For 9 crystals of space group Pmm2, the table gives bulk modulus and longitudinal speed of sound as calculated with PBEsol in GPAW 26.7.0. The mean atomic mass is not a result of the calculations but follows directly from the formula.

| crystal | bulk modulus (GPa) | longitudinal speed of sound (km/s) | mean atomic mass (u) |
|---|---|---|---|
| NbVN2 | 338.18 | 9.4 | 43.0 |
| GaAl3As4 | 72.08 | 5.6 | 56.3 |
| Al4SbAs3 | 66.85 | 5.5 | 56.8 |
| Al3GaSbAs3 | 67.02 | 5.2 | 62.1 |
| InCuSeS | 69.99 | 4.4 | 72.3 |
| Cd4TeSeS2 | 53.84 | 3.7 | 90.0 |
| ZnCdTeSe | 51.75 | 3.7 | 96.1 |
| Mg3CdTe3Se | 40.06 | 3.7 | 80.9 |
| GeSnTeSe | 43.01 | 3.5 | 99.5 |

The bulk modulus is highest for NbVN2 (338.18 GPa) and lowest for Mg3CdTe3Se (40.06 GPa). A tendency is clear: where the longitudinal speed of sound is higher, the bulk modulus is mostly higher too. Compare Al4SbAs3 with InCuSeS: Al4SbAs3 has the higher longitudinal speed of sound, 5.5 km/s against 4.4 km/s, and still its bulk modulus (66.85 GPa) is lower than that of InCuSeS (69.99 GPa). A mean bulk modulus of 51.73 GPa belongs to the 5 crystals that contain selenium. For the remaining crystals it is 136.03 GPa.